# Calculated volume per atom and density, crystals of space group P4/nmm

11 crystals of space group P4/nmm, each with its volume per atom and density. The numbers come from my PBE calculations in the unnamed plane-wave code.

```
crystal   volume per atom (Å³)  density (g/cm³)
Ni2F                     11.80             6.40
Ag3BiAs                  26.82             7.52
Al4Ni                    15.77             3.51
Ca2Al3O3                 15.01             2.89
LaNbO                    18.25             7.52
AgSi                     16.83             6.71
LuTa2Ag                  20.49            13.06
TaH                      10.38            14.55
P                        18.61             2.76
KMoC                     29.16             2.79
Zn2P                     17.04             5.25
```

Of all entries, KMoC has the largest volume per atom (29.16 Å³) and TaH the smallest (10.38 Å³). I find no clear relation between the density and the volume per atom in this table. Mean atomic mass in u, divided by volume per atom in Å³, and multiplied by 1.6605, gives the density in g/cm³.